Results for crystals that contain sulfur, maximum zone-centre phonon frequency without LO shift and volume per atom

What follows is a table of maximum zone-centre phonon frequency without LO shift and volume per atom for 17 crystals that contain sulfur, computed with r2SCAN+D3(BJ) in the unnamed plane-wave code. The column for mean atomic mass doesn't depend on the calculations at all, only on the formula.

```
crystal       structure  mean atomic mass (u)  max. phonon at Γ, no LO shift (cm⁻¹)  volume per atom (Å³)
WMoSe2S2             Cm                  83.6                                436.10                19.095
CeSO       half-Heusler                  62.7                                327.51                18.540
As4Te4SeS          P2/m                  92.1                                229.04                26.013
H2C6S2I2O           P-1                  31.4                               3225.47                16.854
W2MoS6             P3m1                  72.9                                475.00                17.930
Mg4CdSe4S          Imm2                  55.8                                355.43                25.626
As2S3              C2/m                  49.2                                357.22                21.707
GeSnSe2S2            Pm                  68.9                                341.58                22.965
InS            P6_3/mmc                  73.4                                296.35                26.489
ZrSeS              P2/m                  67.4                                318.91                24.206
ScGaAu2S4         P-3m1                  79.6                                442.39                20.976
MgS              P6_3mc                  28.2                                426.00                22.342
MgCu2SiS4         I-42m                  38.5                                512.35                18.270
PS2                C2/m                  31.7                                528.20                20.378
HC5SIO           P2_1/c                  26.2                               3200.40                16.213
ZnCu2SiS4        Pmn2_1                  43.6                                525.73                17.611
CdS              P6_3mc                  72.2                                302.45                25.004
```

- Of all entries, H2C6S2I2O shows the highest maximum zone-centre phonon frequency without LO shift, 3225.47 cm⁻¹, and As4Te4SeS the lowest, 229.04 cm⁻¹.
- Crystals with a larger volume per atom mostly have a lower maximum zone-centre phonon frequency without LO shift, though not in every case.
- Not every crystal follows the trend. For MgS the volume per atom is 22.342 Å³, larger than the 18.540 Å³ of CeSO, and still its maximum zone-centre phonon frequency without LO shift (426.00 cm⁻¹) is higher than that of CeSO (327.51 cm⁻¹).
- The 3 crystals that contain oxygen have a mean maximum zone-centre phonon frequency without LO shift of 2251.13 cm⁻¹, the others one of 396.20 cm⁻¹.